Formation energy, mean nearest-neighbour distance and minimum direct gap calculated for crystals that contain mercury

Using VASP, the formation energy, mean nearest-neighbour distance and minimum direct gap of the 16 crystals that contain mercury collected in this table were computed with PBEsol. Unlike the other columns, the mean atomic mass comes from the formula alone, not from the calculations.

```json
[
  {"crystal": "Be7HgTe8 (Pm)", "formation energy (eV/atom)": -0.2848, "mean nearest-neighbour distance (Å)": 2.446, "mean atomic mass (u)": 80.3, "minimum direct gap (eV)": 1.18},
  {"crystal": "Mg2HgO3 (P-3m1)", "formation energy (eV/atom)": -1.8901, "mean nearest-neighbour distance (Å)": 2.166, "mean atomic mass (u)": 49.5, "minimum direct gap (eV)": 1.05},
  {"crystal": "Li2HgSiTeSe3 (Cm)", "formation energy (eV/atom)": -0.6331, "mean nearest-neighbour distance (Å)": 2.419, "mean atomic mass (u)": 75.9, "minimum direct gap (eV)": 1.03},
  {"crystal": "Zn4HgS5 (R3m)", "formation energy (eV/atom)": -0.6628, "mean nearest-neighbour distance (Å)": 2.337, "mean atomic mass (u)": 62.2, "minimum direct gap (eV)": 0.87},
  {"crystal": "Cd3HgS4 (Pm)", "formation energy (eV/atom)": -0.5067, "mean nearest-neighbour distance (Å)": 2.528, "mean atomic mass (u)": 83.3, "minimum direct gap (eV)": 0.61},
  {"crystal": "MgZnHg2S4 (Pmm2)", "formation energy (eV/atom)": -0.6271, "mean nearest-neighbour distance (Å)": 2.443, "mean atomic mass (u)": 77.4, "minimum direct gap (eV)": 0.59},
  {"crystal": "HgPb2Te2S (P3m1)", "formation energy (eV/atom)": -0.1626, "mean nearest-neighbour distance (Å)": 2.829, "mean atomic mass (u)": 150.4, "minimum direct gap (eV)": 0.55},
  {"crystal": "Hg3Pb2SeS4 (Imm2)", "formation energy (eV/atom)": -0.2033, "mean nearest-neighbour distance (Å)": 2.648, "mean atomic mass (u)": 122.3, "minimum direct gap (eV)": 0.53},
  {"crystal": "SrHgO2 (Pnma)", "formation energy (eV/atom)": -1.6257, "mean nearest-neighbour distance (Å)": 2.290, "mean atomic mass (u)": 80.1, "minimum direct gap (eV)": 0.47},
  {"crystal": "Cd5Hg2S7 (R3m)", "formation energy (eV/atom)": -0.4909, "mean nearest-neighbour distance (Å)": 2.530, "mean atomic mass (u)": 84.8, "minimum direct gap (eV)": 0.35},
  {"crystal": "Mg2Hg3Te5 (Imm2)", "formation energy (eV/atom)": -0.4027, "mean nearest-neighbour distance (Å)": 2.798, "mean atomic mass (u)": 128.8, "minimum direct gap (eV)": 0.33},
  {"crystal": "Mg2Cd4HgSe7 (R3m)", "formation energy (eV/atom)": -0.6916, "mean nearest-neighbour distance (Å)": 2.611, "mean atomic mass (u)": 89.4, "minimum direct gap (eV)": 0.31},
  {"crystal": "MgHg2PbTe4 (R3m)", "formation energy (eV/atom)": -0.2804, "mean nearest-neighbour distance (Å)": 2.846, "mean atomic mass (u)": 142.9, "minimum direct gap (eV)": 0.23},
  {"crystal": "Cd2HgSeS2 (Imm2)", "formation energy (eV/atom)": -0.4587, "mean nearest-neighbour distance (Å)": 2.550, "mean atomic mass (u)": 94.8, "minimum direct gap (eV)": 0.21},
  {"crystal": "CdHgS2 (P-4m2)", "formation energy (eV/atom)": -0.3941, "mean nearest-neighbour distance (Å)": 2.532, "mean atomic mass (u)": 94.3, "minimum direct gap (eV)": 0.19},
  {"crystal": "Cd4HgSe5 (I-4)", "formation energy (eV/atom)": -0.4846, "mean nearest-neighbour distance (Å)": 2.639, "mean atomic mass (u)": 104.5, "minimum direct gap (eV)": 0.16}
]
```

Moving to entries with a higher mean atomic mass, one usually finds that the formation energy is higher as well. An exception is Cd4HgSe5: its mean atomic mass (104.5 u) is higher than that of Be7HgTe8 (80.3 u), yet its formation energy, -0.4846 eV/atom, is lower than that of Be7HgTe8 (-0.2848 eV/atom).